**Calculated density and volume per atom of crystals of space group P3m1**

For 8 crystals of space group P3m1, the density and volume per atom were calculated with SevenNet 0.13.0 at the SevenNet-l3i5 level. The results are given in the table.

```
crystal,density (g/cm³),volume per atom (Å³)
ZrHfVN3,9.21,10.90
GaInN2,6.36,13.88
SiPbC2,7.57,14.22
La2HSeSF,5.70,19.84
Mg2SeS,2.65,24.98
Si3Sn4C,4.73,25.05
Zn4Hg2TeSe5,6.11,26.82
Si2Ge3Sn3,4.83,27.06
```

A higher density is, in most cases, accompanied by a smaller volume per atom. Not every pair fits. For Zn4Hg2TeSe5 the density is 6.11 g/cm³ and the volume per atom is 26.82 Å³. For Mg2SeS they are 2.65 g/cm³ and 24.98 Å³. The volume per atom of Zn4Hg2TeSe5 is larger, although its density is higher. For Zn4Hg2TeSe5, the volume per atom is larger than for Mg2SeS, yet the density is higher. This follows from the heavier atoms of Zn4Hg2TeSe5, with a mean atomic mass of 98.76 u against 39.91 u. Since density equals mean atomic mass divided by volume per atom, the larger volume is more than compensated. The density ranges from 2.65 g/cm³ for Mg2SeS to 9.21 g/cm³ for ZrHfVN3. The mean density is 4.82 g/cm³ for the 3 crystals that contain selenium and 6.54 g/cm³ for those that do not.